### Young's modulus, band gap and elastic constant C11 computed for crystals that contain silicon

For 10 crystals that contain silicon, Young's modulus, band gap and elastic constant C11 were calculated with PBE+D3(BJ) using the unnamed code. The results are given below.

```
crystal         Young's modulus (GPa)  band gap (eV)  C11 (GPa)
ScInSiS (P3m1)                     59            0.0         91
Si3As4 (P-43m)                    105            0.3        106
SiPbS4 (P-4m2)                     40            0.5        118
TiSiS4 (P-4m2)                     42            0.7        122
SiSnS4 (P-4m2)                     42            1.2        132
SiGeS4 (P-4m2)                     49            1.4        160
SiSeS (P3m1)                       76            0.6        183
MgSiN2 (R3m)                      210            1.6        310
ZnSiN2 (R3m)                      236            0.7        328
Mg2SiSnO6 (R3)                    240            3.5        346
```

The data show a tendency for a larger band gap to go with a higher elastic constant C11. The tendency does not hold for SiGeS4 compared with ZnSiN2. Although the band gap of SiGeS4 is larger (1.4 eV against 0.7 eV), its elastic constant C11, 160 GPa, is lower than the 328 GPa of ZnSiN2. The comparison of SiSnS4 with SiSeS gives a further deviation. Although the band gap of SiSnS4 is larger (1.2 eV against 0.6 eV), the elastic constant C11 of SiSnS4 is lower (132 GPa against 183 GPa). The largest value of elastic constant C11 is found for Mg2SiSnO6, the smallest for ScInSiS. The two values are 346 GPa and 91 GPa. The 6 crystals that contain sulfur have a mean elastic constant C11 of 134 GPa. The others have a mean of 272 GPa.